This table contains calculated values of elastic constant C11 and lattice parameter a for 9 crystals of space group I-4m2 that contain copper. The calculations used MACE-MPA-0 and were carried out in MACE.

\begin{tabular}{lrr}
\hline
crystal & C11 (GPa) & a (Å) \\
\hline
CeCuAgGe2 & 141.5 & 4.20 \\
Cu3Pd3Sb2 & 147.5 & 3.96 \\
AlNiCu & 113.3 & 3.96 \\
ErNiCuSi2 & 202.3 & 3.94 \\
AlCu2Pt & 210.3 & 3.85 \\
YCoCuP2 & 226.7 & 3.84 \\
TaAl2Cu & 187.2 & 3.78 \\
Cu2PtRh & 210.4 & 3.76 \\
ErCoCuB2 & 279.2 & 3.58 \\
\hline
\end{tabular}

- On the whole, elastic constant C11 decreases as lattice parameter a increases. Entries with a larger lattice parameter a mostly show a lower elastic constant C11.
- AlCu2Pt and TaAl2Cu deviate from this tendency. AlCu2Pt has the larger lattice parameter a of the two (3.85 Å against 3.78 Å), yet its elastic constant C11 is higher than that of TaAl2Cu (210.3 GPa against 187.2 GPa).
- Elastic constant C11 ranges from 113.3 GPa for AlNiCu to 279.2 GPa for ErCoCuB2.
- AlNiCu and ErNiCuSi2 have nearly the same lattice parameter a (3.96 Å and 3.94 Å) but clearly different elastic constants C11 (113.3 GPa and 202.3 GPa).

The calculations leave open whether every crystal here can be made. Several may exist only on paper.